For this entry we calculated the surface energy, density of states near the Fermi level and work function of 9 films with (010) faces, using PBEsol as implemented in Quantum ESPRESSO 7.5.

| crystal | crystal structure | film | surface energy (J/m²) | DOS within 0.2 eV of the Fermi level (states/eV per atom) | work function (eV) |
|---|---|---|---|---|---|
| RhWS2O2(010) | Cmmm | 4.0 Å | 1.463 | 1.47 | 5.99 |
| TaWMo(010) | Fmm2 | 4.5 Å | 3.079 | 1.12 | 4.67 |
| Ta3Mo2(010) | Fmmm | 9.2 Å | 2.775 | 0.94 | 4.80 |
| TaW(010) | Cmme | 9.2 Å | 3.033 | 0.77 | 4.92 |
| TiWO4(010) | Cmmm | 10.3 Å | 0.927 | 0.65 | 4.67 |
| TiAl3NiPt(010) | Amm2 | 5.8 Å | 1.860 | 0.62 | 4.50 |
| Ag2W3(010) | Fmmm | 6.7 Å | 2.309 | 0.61 | 4.79 |
| HfSi(010) | Pnma | 7.5 Å | 2.101 | 0.46 | 3.68 |
| Na6ZnSn2(010) | C2/m | 10.9 Å | 0.394 | 0.19 | 3.23 |

There is a rough trend in the table: a higher density of states near the Fermi level mostly comes with a larger work function. An exception to watch for is TaWMo(010). Its density of states near the Fermi level of 1.12 states/eV per atom is above the 0.77 states/eV per atom of TaW(010), and still its work function (4.67 eV) is smaller than that of TaW(010) (4.92 eV). The largest work function belongs to RhWS2O2(010), with 5.99 eV, and the smallest work function to Na6ZnSn2(010), with 3.23 eV.